# Elastic constant C12, mean nearest-neighbour distance and formation energy across crystals of space group R-3m

I ran 7 crystals of space group R-3m through UPET at the PET-MAD-S 1.6 level. The table gives their elastic constant C12, mean nearest-neighbour distance and formation energy.

\begin{tabular}{lrrr}
\hline
crystal & C12 (GPa) & mean nearest-neighbour distance (Å) & formation energy (eV/atom) \\
\hline
MgZn3C4N8 & 62 & 1.4622 & -0.3262 \\
CdPb3S4 & 49 & 2.8979 & -0.7064 \\
CsLuF4 & 49 & 2.3159 & -3.9153 \\
Li7Au2N3 & 34 & 2.0385 & -0.3977 \\
Ga2SbBr & 27 & 2.8813 & -0.1611 \\
Mg4GaSb & 24 & 2.7473 & -0.3076 \\
PtPb3S8 & 20 & 2.5178 & -0.2192 \\
\hline
\end{tabular}

If you sort by elastic constant C12, the formation energy mostly drops as you go. A higher elastic constant C12 tends to mean a lower formation energy. Compare MgZn3C4N8 with CdPb3S4. MgZn3C4N8 has a higher elastic constant C12 (62 GPa against 49 GPa). Its formation energy, though, is higher: -0.3262 eV/atom against -0.7064 eV/atom. For elastic constant C12, MgZn3C4N8 is at the top with 62 GPa. PtPb3S8 is at the bottom with 20 GPa.